optB88-vdW calculations in CP2K 2026.2 give the mean nearest-neighbour distance and density shown below for 19 crystals that contain boron.

```
crystal	structure	mean nearest-neighbour distance (Å)	density (g/cm³)
LaCd2Ru2B	P4/mmm	2.50	8.43
HfB	rock salt	2.42	11.13
Ti3AlB2	P6_3/mmc	2.33	3.82
BSb	wurtzite	2.29	5.89
Ga2B3As5	R3m	2.17	5.07
ZrB2	P6/mmm	2.07	6.06
MgB2	P6/mmm	2.03	2.61
B2AsP	P-4m2	2.01	4.13
CuBS2	Amm2	1.95	3.55
B2SbN	P-6m2	1.94	4.03
AlGa2B3As3N3	P-62m	1.89	3.90
AlBAsN	Cm	1.79	3.74
B6P	R-3m	1.76	2.60
B2PN	R3m	1.70	3.10
Sc2GaB3N6	Cm	1.63	3.71
AlB3P2N2	Pmm2	1.61	2.30
InBN2	Cmm2	1.61	4.41
AlB4N5	R3m	1.58	3.40
AlB7N8	Pmm2	1.48	2.31
```

LaCd2Ru2B shows the largest mean nearest-neighbour distance here (2.50 Å), while AlB7N8 shows the smallest (1.48 Å). Crystals whose density is higher tend to have a larger mean nearest-neighbour distance as well. Compared with MgB2, InBN2 has a higher density (4.41 g/cm³, 2.61 g/cm³) and still a smaller mean nearest-neighbour distance (1.61 Å, 2.03 Å).